# Values of electron affinity and ionisation energy in a set of films that contain cadmium

We calculated the electron affinity and ionisation energy of 7 films that contain cadmium with PW91, using SIESTA 5.4.2, and list them in the following table. Lattice parameters and atomic positions were fixed at the values from a PBEsol relaxation.

```
crystal,crystal structure,film,electron affinity (eV),ionisation energy (eV)
MgZnCd2S4(11-20),P3m1,8.0 Å,3.71,6.2
Mg4CdS5(100),I-4m2,4.0 Å,2.94,6.2
Cd5SeS4(11-20),R3m,4.2 Å,3.51,5.8
HgCdSe2(11-20),P3m1,6.5 Å,3.93,5.6
Cd4HgTe5(11-20),R3m,6.9 Å,3.52,5.1
CdGeAs2(110),I-42d,12.6 Å,4.29,4.9
CdGeN2(11-20),P3m1,9.8 Å,4.72,4.8
```

A mean ionisation energy of 6.1 eV holds for the 3 crystals that contain sulfur, compared with 5.1 eV for the remaining ones. A higher ionisation energy mostly goes with a smaller electron affinity, though not in every case. The trend does not hold for MgZnCd2S4(11-20) and Cd5SeS4(11-20), among others: MgZnCd2S4(11-20) has the higher ionisation energy of the two (6.2 eV against 5.8 eV) but a larger electron affinity (3.71 eV against 3.51 eV).